**Minimum direct gap and electron affinity of films with (100) faces**

Calculated minimum direct gap and electron affinity for 10 films with (100) faces (PBE+D3(BJ), Quantum ESPRESSO 7.5). Structures were relaxed beforehand with PBE.

| crystal | crystal structure | film | minimum direct gap (eV) | electron affinity (eV) |
|---|---|---|---|---|
| GeO2(100) | rutile | 11.2 Å | 1.8 | 6.52 |
| SiGeO4(100) | P-42_1m | 8.7 Å | 2.8 | 5.53 |
| ZnSnO3(100) | C2/m | 19.0 Å | 0.6 | 5.53 |
| ZnGeN2(100) | Pna2_1 | 13.8 Å | 1.0 | 4.45 |
| ZnCd2S3(100) | I-4m2 | 8.1 Å | 1.8 | 4.20 |
| SiO2(100) | – | 8 Å, O at the surface | 4.6 | 4.01 |
| AlB2N3(100) | I-4m2 | 8.2 Å | 1.6 | 3.86 |
| Si2SO3(100) | – | 8 Å, S at the surface | 1.5 | 3.68 |
| In3AsP2(100) | I-4m2 | 4.3 Å | 1.6 | 3.61 |
| LaClO(100) | P4/nmm | 10.3 Å | 4.2 | 1.57 |

Range of minimum direct gap: from 0.6 eV for ZnSnO3(100) up to 4.6 eV for SiO2(100). Sorting by minimum direct gap does not put the electron affinity in any recognisable order. Averaged over the 3 crystals that contain zinc, the minimum direct gap is 1.1 eV. The remaining crystals average 2.6 eV.